**Crystals of space group Fmm2 that contain nitrogen: volume per atom, density, formation energy and lattice parameter c**

The table below lists volume per atom, density, formation energy and lattice parameter c for 10 crystals of space group Fmm2 that contain nitrogen, all calculated at the PET-OMat-S level with UPET.

| crystal | volume per atom (Å³) | density (g/cm³) | formation energy (eV/atom) | c (Å) |
|---|---|---|---|---|
| Al2B2PN3 | 9.94 | 3.10 | −0.5674 | 8.8301 |
| Al2Ga2PN3 | 13.22 | 4.18 | −0.6852 | 9.2958 |
| Cr2WMoN4 | 9.25 | 9.87 | −0.4341 | 9.6184 |
| TaW7N8 | 10.45 | 15.69 | −0.3402 | 9.9438 |
| Al3GaAs2N2 | 16.32 | 4.18 | −0.4883 | 10.2061 |
| AlGa3As2N2 | 16.86 | 5.10 | −0.2474 | 10.2918 |
| In8AsN7 | 17.40 | 6.51 | 0.0766 | 10.3181 |
| Al2Ga2P3N | 17.92 | 3.48 | −0.5355 | 10.3647 |
| GaIn3As2N2 | 20.76 | 5.92 | 0.0305 | 11.0907 |
| Y2Sc4GaInN8 | 12.46 | 5.45 | −1.3326 | 13.1910 |

As a rule, a larger volume per atom goes along with a larger lattice parameter c in this table. Against this trend, AlGa3As2N2 has a larger volume per atom than Y2Sc4GaInN8 (16.86 Å³ and 12.46 Å³), but its lattice parameter c of 10.2918 Å is smaller than the 13.1910 Å of Y2Sc4GaInN8. For lattice parameter c, the range runs from 8.8301 Å for Al2B2PN3 up to 13.1910 Å for Y2Sc4GaInN8. Taking the 3 crystals that contain indium separately, their mean lattice parameter c is 11.5333 Å, and that of the others 9.7930 Å.